Table of volume per atom and density for crystals that contain bismuth

The following table gives volume per atom and density for 9 crystals that contain bismuth, as calculated by MACE 0.3.16 at the MACE-MPA-0+D3(BJ) level. Unlike the other columns, mean atomic mass does not come from the calculations but from the formula.

| crystal | structure | volume per atom (Å³) | density (g/cm³) | mean atomic mass (u) |
|---|---|---|---|---|
| Bi4Te3Se3 | R3m | 31.21 | 7.7 | 145.6 |
| Bi2Sb2Te4SeS | Cm | 30.25 | 7.0 | 128.3 |
| BiSbTeSe2 | R3m | 29.08 | 7.0 | 123.3 |
| BiSb3Te6 | R3m | 32.12 | 6.9 | 134.0 |
| BiAsN2F2 | C2/c | 16.41 | 5.9 | 58.3 |
| In4BiSbP2 | Pmm2 | 30.96 | 5.7 | 106.5 |
| SrBiS2F | P4/nmm | 22.76 | 5.5 | 75.9 |
| Na2NbBiO6 | Fm-3m | 13.63 | 5.4 | 44.4 |
| NbBiCl8 | P2 | 28.84 | 3.4 | 58.5 |

- Volume per atom: maximum 32.12 Å³ for BiSb3Te6, minimum 13.63 Å³ for Na2NbBiO6.
- Crystals with a higher mean atomic mass tend to have a larger volume per atom.
- Bi4Te3Se3 and BiSb3Te6 do not follow this tendency. The mean atomic mass of Bi4Te3Se3 is higher (145.6 u vs. 134.0 u), yet its volume per atom is smaller than that of BiSb3Te6 (31.21 Å³ vs. 32.12 Å³).
- With mean atomic mass values of 58.3 u and 58.5 u, BiAsN2F2 and NbBiCl8 are close in mean atomic mass. Their volume per atom differs clearly: 16.41 Å³ against 28.84 Å³.
- Mean volume per atom: 30.66 Å³ for the 4 crystals that contain tellurium, 22.52 Å³ for the rest.